**Band gap and lattice parameter c in a set of crystals of space group R-3m that contain tellurium**

For 6 crystals of space group R-3m that contain tellurium, the band gap and lattice parameter c were calculated with WC, using GPAW 26.7.0, and are listed in the table. The mean atomic mass in the table follows from the chemical formula alone.

| crystal | band gap (eV) | c (Å) | mean atomic mass (u) |
|---|---|---|---|
| MgTe2 | 0.0 | 16.546 | 93 |
| Ga2TeS | 0.0 | 19.074 | 75 |
| BaHgTe2 | 0.2 | 21.961 | 148 |
| BaBeTe2 | 0.5 | 22.264 | 100 |
| RbBiTe2 | 1.0 | 25.449 | 137 |
| BaSnTe2 | 1.2 | 23.269 | 128 |

On the whole, the band gap and the lattice parameter c rise together: a larger band gap mostly goes with a larger lattice parameter c. The trend does not hold for BaSnTe2 and RbBiTe2. Although BaSnTe2 has a larger band gap (1.2 eV versus 1.0 eV), its lattice parameter c is smaller, at 23.269 Å compared with 25.449 Å. The largest lattice parameter c in the table belongs to RbBiTe2, at 25.449 Å, and the smallest to MgTe2, at 16.546 Å.